Computed shear modulus, formation energy and bulk modulus, crystals that contain carbon

This table collects shear modulus, formation energy and bulk modulus for 13 crystals that contain carbon, all obtained from PET-OMat-S calculations in UPET.

| crystal | structure | shear modulus (GPa) | formation energy (eV/atom) | bulk modulus (GPa) |
|---|---|---|---|---|
| TaV4WC6 | P-6 | 167 | -0.212 | 314 |
| HfNb5C5 | Cm | 147 | -0.666 | 222 |
| Si2Ge5C5 | Pm | 100 | 0.459 | 138 |
| LuNbC2 | R-3m | 152 | -0.554 | 208 |
| GaFe3C | Pm-3m | 117 | -0.088 | 200 |
| HfTa2C3 | P-3m1 | 189 | -0.799 | 281 |
| Mn6ZnAgC2 | P4/mmm | 66 | -0.013 | 107 |
| ZrHfCN | P3m1 | 144 | -1.271 | 229 |
| Si2Ge4Sn3C | Imm2 | 39 | 0.200 | 62 |
| HgRu3C | Pm-3m | 111 | 0.390 | 227 |
| Zr4Al2CN | P312 | 85 | -0.932 | 124 |
| HfNb4C5 | R-3m | 162 | -0.631 | 270 |
| HfNbC2 | Fmmm | 174 | -0.787 | 257 |

As a rule, the bulk modulus is higher for the crystals whose shear modulus is higher. Compare LuNbC2 and ZrHfCN. The shear modulus is 152 GPa for LuNbC2 and 144 GPa for ZrHfCN, and the bulk modulus is 208 GPa for LuNbC2 and 229 GPa for ZrHfCN. The crystal with the higher shear modulus thus has the lower bulk modulus, against the tendency.